### Table of density and volume per atom for crystals that contain carbon

Listed below are 10 crystals that contain carbon and their density and volume per atom, each computed in VASP 6.6.1 with rSCAN.

```
crystal       structure  density (g/cm³)  volume per atom (Å³)
Si6SnC            P-42m            3.324                 18.69
Mg2Sc2GaInC4      I-42m            4.034                 15.27
In2CO3         P6_3/mcm            5.085                 15.76
BaSnCO             P3m1            5.733                 20.57
GeSnCO             P3m1            5.917                 15.39
ZrC           rock salt            6.586                 13.02
Nb3CN2             C2/m            7.928                 11.13
NbMoCN             P3m1            8.279                 10.77
Nb4WC2N3          P-6m2            9.374                 11.01
TaNbCN             P3m1           11.187                 11.13
```

The smallest volume per atom was calculated for NbMoCN, 10.77 Å³, whereas BaSnCO reaches the largest volume per atom in the set, 20.57 Å³. In general, the density is lower where the volume per atom is larger. Compare BaSnCO and Mg2Sc2GaInC4: the volume per atom is larger for BaSnCO (20.57 Å³ against 15.27 Å³), whereas the density of BaSnCO is higher (5.733 g/cm³ against 4.034 g/cm³). This does not follow the tendency. Although BaSnCO has the larger volume per atom, it is the denser of the two, because its atoms are heavier on average: 71.0 u against 37.1 u for Mg2Sc2GaInC4.